Data for crystals that contain aluminium: density of states near the Fermi level and formation energy

The table below lists the density of states near the Fermi level and formation energy of 14 crystals that contain aluminium, as I calculated them with PBEsol in SIESTA.

```
crystal    structure  DOS within 0.2 eV of the Fermi level (states/eV per atom)  formation energy (eV/atom)
TiAl2Cu       Pmn2_1                                                       0.53                       -0.30
AlPt       CsCl type                                                       0.32                       -0.95
AlFeSb2O6       C2/m                                                       0.30                       -1.67
TaAl            Cmmm                                                       0.36                       -0.24
TaAlSe2O2       Cmmm                                                       0.20                       -1.56
Al2NiRh      Heusler                                                       0.62                       -0.83
AlCu         WC type                                                       0.23                       -0.12
Al3CoCu3        Imm2                                                       0.40                       -0.21
ZnAl4Pd         R-3m                                                       0.31                       -0.27
Al3Ni2          R-3m                                                       0.39                       -0.33
LaAl3Pt         I4mm                                                       0.50                       -0.82
MnAlNi2      Heusler                                                       0.66                       -0.38
Al2Ni3Cu      P4/mmm                                                       0.53                       -0.47
AlCoNiPt        Pmmm                                                       1.03                       -0.45
```

In this table the highest formation energy belongs to AlCu, with -0.12 eV/atom, and the lowest formation energy to AlFeSb2O6, with -1.67 eV/atom. I see no clear relation between the formation energy and the density of states near the Fermi level in this table. A mean formation energy of -0.27 eV/atom is found for the 4 crystals that contain copper, against -0.75 eV/atom for the remaining ones.